## Computed values: maximum atomic spin moment and maximum gap near the Fermi level of point defects in crystals that contain chlorine

Here we look at 7 point defects in crystals that contain chlorine. For each one, the table gives the maximum atomic spin moment and maximum gap near the Fermi level as calculated with PBE using Quantum ESPRESSO. Before these calculations, the crystal structures had been relaxed with PBEsol.

| crystal | crystal structure | defect | max. spin moment of an atom (μB) | max. gap near the Fermi level (eV) |
|---|---|---|---|---|
| BaCSNCl | P2_1/m | 12.5% As | 0.201 | 1.6 |
| Sr2NCl | R-3m | Sr vacancy, +1% biaxial strain in the (0001) plane, cell of 27 atoms | 0.490 | 1.9 |
| PbCl2 | – | 12.5% Te, sheet | 0.409 | 2.2 |
| K2PdCl4 | P4/mmm | Sb-doped, cell of 28 atoms | 0.271 | 1.7 |
| LiCl | rock salt | H interstitial, cell of 33 atoms | 0.551 | 2.7 |
| K6BrCl5 | C2/m | 20% S | 0.801 | 3.6 |
| Rb2PtCl6 | Fm-3m | 16.7% Se | 0.428 | 0.5 |

Looking down the column, K6BrCl5 with 20% S has the largest maximum gap near the Fermi level in the table (3.6 eV), while Rb2PtCl6 with 16.7% Se has the smallest (0.5 eV). Next, compare maximum gap near the Fermi level and maximum atomic spin moment. In this table, a larger maximum gap near the Fermi level usually goes along with a larger maximum atomic spin moment. Not every pair follows it. Compare Sb-doped K2PdCl4 and Rb2PtCl6 with 16.7% Se: the maximum gap near the Fermi level of Sb-doped K2PdCl4 is 1.7 eV, that of Rb2PtCl6 with 16.7% Se is 0.5 eV, but for the maximum atomic spin moment we find 0.271 μB for Sb-doped K2PdCl4 and 0.428 μB for Rb2PtCl6 with 16.7% Se, so the maximum atomic spin moment of Sb-doped K2PdCl4 is smaller.